## Product of resistivity and mean free path and density of states near the Fermi level of crystals that contain titanium

Table of product of resistivity and mean free path and density of states near the Fermi level, calculated with PBEsol in GPAW, covering 17 crystals that contain titanium.

| crystal | resistivity × mean free path (×10⁻¹⁶ Ω m²) | DOS within 0.2 eV of the Fermi level (states/eV per atom) |
|---|---|---|
| ZrTiGe2 (R-3m) | 41.463 | 0.265 |
| HfTiSi2 (P4/mmm) | 36.001 | 0.281 |
| HfTiGe2 (P4/mmm) | 33.574 | 0.294 |
| ZrTiC2 (R-3m) | 27.412 | 0.154 |
| Hf2TiC3 (P-3m1) | 25.042 | 0.147 |
| TiAl (I4_1/amd) | 22.507 | 0.556 |
| TiNi (Cmcm) | 21.453 | 0.676 |
| TiMoSi4 (F222) | 19.560 | 0.363 |
| TiNbGe2 (R-3m) | 13.702 | 0.625 |
| Ti2CN (R3m) | 12.514 | 0.408 |
| TiAl2Ag (P3m1) | 11.349 | 0.915 |
| Ti2AlRu (P4/mmm) | 10.996 | 0.975 |
| TiCu (P4/nmm) | 10.647 | 0.603 |
| TiAl2W (P4/mmm) | 10.638 | 0.673 |
| TiAl2Rh (P3m1) | 9.945 | 0.959 |
| TiAl (P4/mmm) | 8.649 | 0.899 |
| TiNbMo2 (Heusler) | 5.173 | 1.082 |

Range of product of resistivity and mean free path: from 5.173 ×10⁻¹⁶ Ω m² for TiNbMo2 up to 41.463 ×10⁻¹⁶ Ω m² for ZrTiGe2. Where the product of resistivity and mean free path is larger, the density of states near the Fermi level tends to be lower. HfTiSi2 goes against this: its product of resistivity and mean free path is larger than that of Hf2TiC3 (36.001 ×10⁻¹⁶ Ω m² against 25.042 ×10⁻¹⁶ Ω m²), yet its density of states near the Fermi level of 0.281 states/eV per atom is higher than the 0.147 states/eV per atom of Hf2TiC3. TiNi and Ti2CN also go against the trend. TiNi has the larger product of resistivity and mean free path (21.453 ×10⁻¹⁶ Ω m² against 12.514 ×10⁻¹⁶ Ω m²), yet its density of states near the Fermi level is higher (0.676 states/eV per atom against 0.408 states/eV per atom). The 3 crystals that contain hafnium have a mean product of resistivity and mean free path of 31.539 ×10⁻¹⁶ Ω m², the others one of 16.143 ×10⁻¹⁶ Ω m².